# Results for crystals that contain lanthanum: effective electron mass and band gap

I used GPAW 26.7.0 with LDA to calculate the effective electron mass and band gap for 7 crystals that contain lanthanum. The table gives the values I obtained. For the geometry of each crystal I used structures relaxed earlier with r2SCAN. The mean atomic mass follows from the formula of each crystal and was not obtained from the calculations.

```
crystal            electron mass (mₑ)  band gap (eV)  mean atomic mass (u)
LaYAl2O6 (R32)                   1.19          4.396                  37.8
LaLuY2O6 (Pm)                    1.14          3.843                  58.8
LaTaO4 (Cmmm)                    0.80          2.269                  64.0
NaLaHfSnO6 (I-4)                 0.64          3.982                  55.5
CsLaS2 (R-3m)                    0.57          2.298                  84.0
LaSc4InN6 (C2/m)                 0.44          0.821                  43.1
KLaSn2O6 (P4/mmm)                0.21          1.411                  51.1
```

There is a rough trend in the table. The crystals with a larger band gap usually also have a larger effective electron mass. For NaLaHfSnO6 and LaLuY2O6, the relation is reversed. The band gap of NaLaHfSnO6 is larger (3.982 eV against 3.843 eV), but its effective electron mass is smaller (0.64 mₑ against 1.14 mₑ). Of all the crystals in the table, LaYAl2O6 has the largest band gap (4.396 eV) and LaSc4InN6 the smallest (0.821 eV). With LDA, calculated band gaps tend to be smaller than measured ones. Whether all of these crystals can be made is not something calculations of this kind can show, and some are known only on paper.